For 7 crystals of two elements, we compute the Fermi velocity, maximum zone-centre phonon frequency without LO shift, band gap and density of states near the Fermi level with BLYP, using VASP, and collect the results in the table below. The band gaps here come from BLYP, which usually underestimates them relative to measurement.

```
crystal  structure  mean Fermi velocity (×10⁵ m/s)  max. phonon at Γ, no LO shift (cm⁻¹)  band gap (eV)  DOS within 0.2 eV of the Fermi level (states/eV per atom)
VRh      CsCl type                             2.7                                 129.7           0.00                                                      1.621
AlRu     CsCl type                             5.3                                 272.9           0.00                                                      0.845
AlCo     CsCl type                             3.0                                 292.3           0.00                                                      0.481
MnB2        P6/mmm                             4.3                                 781.1           0.00                                                      0.368
TaB2        P6/mmm                             8.2                                 735.3           0.00                                                      0.366
SiC           Pmma                             7.4                                 963.9           0.00                                                      0.253
MgB2        P6/mmm                             8.0                                 684.2           0.00                                                      0.238
```

As a rule, the table shows a lower density of states near the Fermi level for crystals whose maximum zone-centre phonon frequency without LO shift is higher. The trend breaks for MnB2 and MgB2. Although the maximum zone-centre phonon frequency without LO shift of MnB2 is higher (781.1 cm⁻¹, compared with 684.2 cm⁻¹ for MgB2), the density of states near the Fermi level of MnB2 is higher (0.368 states/eV per atom, compared with 0.238 states/eV per atom). Of all the crystals here, SiC shows the highest maximum zone-centre phonon frequency without LO shift, at 963.9 cm⁻¹, while VRh shows the lowest maximum zone-centre phonon frequency without LO shift, at 129.7 cm⁻¹. If we split the table, the 3 crystals that contain boron reach a mean maximum zone-centre phonon frequency without LO shift of 733.5 cm⁻¹, and the rest reach 414.7 cm⁻¹.